The table below gives mean nearest-neighbour distance and Fermi velocity for 13 crystals with the bcc structure, calculated with PBEsol+SOC using VASP.

```
crystal  mean nearest-neighbour distance (Å)  mean Fermi velocity (×10⁵ m/s)
Rb                                      4.82                            7.29
K                                       4.51                            8.13
Ba                                      4.22                            3.71
Na                                      3.61                           10.65
Zr                                      3.05                            4.22
Hf                                      3.01                            4.05
Li                                      2.98                            8.34
Nb                                      2.84                            5.88
Ta                                      2.84                            5.90
Ag                                      2.79                           13.62
Ti                                      2.78                            3.15
W                                       2.72                            8.10
Mo                                      2.71                            8.14
```

We see no clear connection between the Fermi velocity and the mean nearest-neighbour distance of these crystals. Of the crystals listed, Rb has the largest mean nearest-neighbour distance (4.82 Å) and Mo the smallest (2.71 Å). K and Mo have nearly the same Fermi velocity (8.13 ×10⁵ m/s and 8.14 ×10⁵ m/s) but clearly different mean nearest-neighbour distances: 4.51 Å and 2.71 Å.